### Density, volume per atom and band gap of crystals of space group C2/m

We calculate the density, volume per atom and band gap of 9 crystals of space group C2/m with GAM, using VASP, and collect the results below. The formula alone sets the mean atomic mass, so this column is not a calculated result.

| crystal | density (g/cm³) | volume per atom (Å³) | band gap (eV) | mean atomic mass (u) |
|---|---|---|---|---|
| Ni3Sn4 | 8.43 | 18.323 | 0.000 | 93.0 |
| PdPt3Si8 | 8.24 | 15.390 | 0.000 | 76.4 |
| Sc2Se3 | 4.23 | 25.654 | 0.887 | 65.4 |
| Mg6Se5S | 3.79 | 20.907 | 1.909 | 47.7 |
| AlWO4 | 7.46 | 10.200 | 1.179 | 45.8 |
| In2Ge2O7 | 5.42 | 13.555 | 1.875 | 44.3 |
| Ca2Mg4TeS5 | 2.99 | 21.558 | 1.592 | 38.8 |
| Sc2S3 | 2.83 | 21.872 | 1.376 | 37.2 |
| Sc2O3 | 3.67 | 12.494 | 3.792 | 27.6 |

Down the group, the band gap drops steadily: Sc2O3 3.792 eV, Sc2S3 1.376 eV, Sc2Se3 0.887 eV. The band gap and the mean atomic mass mostly move in opposite directions across the table. Compare Mg6Se5S and Sc2S3. The band gap of Mg6Se5S is larger, 1.909 eV against 1.376 eV, yet its mean atomic mass of 47.7 u is higher than the 37.2 u of Sc2S3. For the 3 crystals that contain oxygen, the band gap averages 2.282 eV. The rest average 0.961 eV.